The table gives the change in volume per atom and gap between filled and empty levels calculated for 7 point defects in crystals that contain oxygen. The calculations were performed with the unnamed plane-wave code at the PBE0 level.

| crystal | crystal structure | defect | change in volume (%) | gap between filled and empty levels (eV) |
|---|---|---|---|---|
| LiC2O2 | C2/m | Si-doped, cell of 50 atoms | 1.66 | 3.775 |
| In2O3 | R-3c | 6.25% Au | 0.16 | 2.330 |
| GdTaO4 | C2/c | N-doped, cell of 24 atoms | 0.94 | 3.130 |
| CaTiGeO5 | C2/c | Bi-doped, cell of 32 atoms | 2.74 | 2.151 |
| CaGe2O5 | Pbam | B-doped, cell of 32 atoms | 1.12 | 2.818 |
| CaTa4O11 | P6_322 | Nb-doped, cell of 32 atoms | −0.02 | 5.707 |
| Sr2NbAlO6 | Fm-3m | S-doped, cell of 40 atoms | 4.25 | 4.750 |

The gap between filled and empty levels does not vary in any systematic way with the change in volume per atom for these crystals. Of all entries, Nb-doped CaTa4O11 shows the largest gap between filled and empty levels (5.707 eV) and Bi-doped CaTiGeO5 the smallest (2.151 eV).